**Comparing crystals that contain cobalt by net spin moment per atom, mean nearest-neighbour distance, degree of spin polarisation near the Fermi level and Fermi velocity**

For 8 crystals that contain cobalt, we calculated the net spin moment per atom, mean nearest-neighbour distance, degree of spin polarisation near the Fermi level and Fermi velocity with r2SCAN, using VASP, and gathered the results in the table.

```
crystal,structure,net moment per atom (μB),mean nearest-neighbour distance (Å),degree of spin polarisation (%),mean Fermi velocity (×10⁵ m/s)
CoPtMo2,P3m1,0.38,2.6580,1.8,3.84
CoCuMo2,P3m1,0.35,2.5957,2.5,4.44
CoPb,CsCl type,0.60,2.8493,6.5,6.03
Co3W,Cu3Au type,0.25,2.5169,32.4,3.32
CoAu2Sn,Heusler,0.52,2.8392,49.9,5.27
MnCoPdPt,Pmmm,1.69,2.6578,53.8,4.41
FeCo2Pd,I4/mmm,1.77,2.5892,63.8,3.96
CoPd,NiAs type,1.15,2.6281,74.8,3.54
```

Crystals with a higher Fermi velocity tend to have a larger mean nearest-neighbour distance as well, though not in every case. The trend does not hold for CoCuMo2 and CoPtMo2. With 4.44 ×10⁵ m/s against 3.84 ×10⁵ m/s, CoCuMo2 is the one whose Fermi velocity is higher, but its mean nearest-neighbour distance is smaller (2.5957 Å against 2.6580 Å).